**Table of effective electron mass and band gap for crystals that contain tin**

The effective electron mass and band gap shown here for 9 crystals that contain tin come from LDA calculations run in CP2K. Before these calculations, all structures were relaxed with rVV10. No calculation is involved in the mean atomic mass, which is taken from the formula. Measured band gaps are usually larger than those calculated with LDA.

| crystal | structure | electron mass (mₑ) | mean atomic mass (u) | band gap (eV) |
|---|---|---|---|---|
| CdSn3O4 | P4mm | 1.03 | 66.57 | 0.65 |
| GeSnBi4Te8 | P-1 | 0.11 | 146.29 | 0.39 |
| ZnSn3O4 | P4mm | 0.56 | 60.69 | 1.25 |
| SnPb5O6 | Pm | 0.29 | 104.23 | 0.75 |
| MgSn3O4 | P4mm | 0.50 | 55.55 | 1.26 |
| GeSn2Pb5Te2Se6 | Cm | 0.17 | 129.69 | 0.62 |
| Ge5Sn2PbTe2Se6 | Cm | 0.27 | 96.05 | 0.62 |
| GeSn3O4 | P4mm | 0.29 | 61.59 | 0.67 |
| Sn2SeS | Amm2 | 0.20 | 87.11 | 0.33 |

Effective electron mass and mean atomic mass tend to move in opposite directions here: a higher mean atomic mass mostly comes with a smaller effective electron mass. Compared with MgSn3O4, CdSn3O4 has the higher mean atomic mass (66.57 u against 55.55 u), yet its effective electron mass, at 1.03 mₑ against 0.50 mₑ, is larger.

Similarly, the mean atomic mass of SnPb5O6 (104.23 u) is higher than that of Sn2SeS (87.11 u), and yet the effective electron mass of SnPb5O6, 0.29 mₑ, is larger than the 0.20 mₑ of Sn2SeS. Effective electron mass averages 0.53 mₑ among the 5 crystals that contain oxygen and 0.19 mₑ among the others.